# Formation energy and density of states near the Fermi level across crystals of space group Cmcm, as calculated

The formation energy and density of states near the Fermi level shown for these 12 crystals of space group Cmcm are calculated values, obtained with r2SCAN+rVV10 in the unnamed code. One column stands apart: the mean atomic mass follows from the composition, not from the calculations.

```
crystal  formation energy (eV/atom)  mean atomic mass (u)  DOS within 0.2 eV of the Fermi level (states/eV per atom)
MoSe3                         -0.08                    83                                                      0.469
SrCuSO                        -1.60                    50                                                      0.174
ScZnPd                        -0.75                    72                                                      0.558
SrCuSeO                       -1.47                    62                                                      0.216
SrNiS2O                       -1.37                    45                                                      0.440
ZrAg                           0.01                   100                                                      0.865
ScZnCu                        -0.34                    58                                                      0.513
ZrCu                          -0.14                    77                                                      0.876
SrPdS2O                       -1.21                    55                                                      0.408
ScZnAu                        -0.67                   102                                                      0.379
ScZnPt                        -1.01                   102                                                      0.458
AgO2                           0.35                    47                                                      0.638
```

In most rows, formation energy and density of states near the Fermi level move together: a higher formation energy usually comes with a higher density of states near the Fermi level. The rule does not hold for every pair. MoSe3 has a higher formation energy than ScZnPd (-0.08 eV/atom against -0.75 eV/atom), yet a lower density of states near the Fermi level (0.469 states/eV per atom against 0.558 states/eV per atom). ScZnAu and SrNiS2O likewise do not follow the rule. The formation energy of ScZnAu is -0.67 eV/atom and thus higher than that of SrNiS2O at -1.37 eV/atom, whereas the density of states near the Fermi level of ScZnAu, 0.379 states/eV per atom, is lower than that of SrNiS2O, 0.440 states/eV per atom. At the top stands AgO2, whose formation energy of 0.35 eV/atom is the highest in the table. At the other end lies SrCuSO, at -1.60 eV/atom. Splitting the table helps: the 4 entries that contain strontium average -1.41 eV/atom in formation energy, the remaining ones -0.33 eV/atom.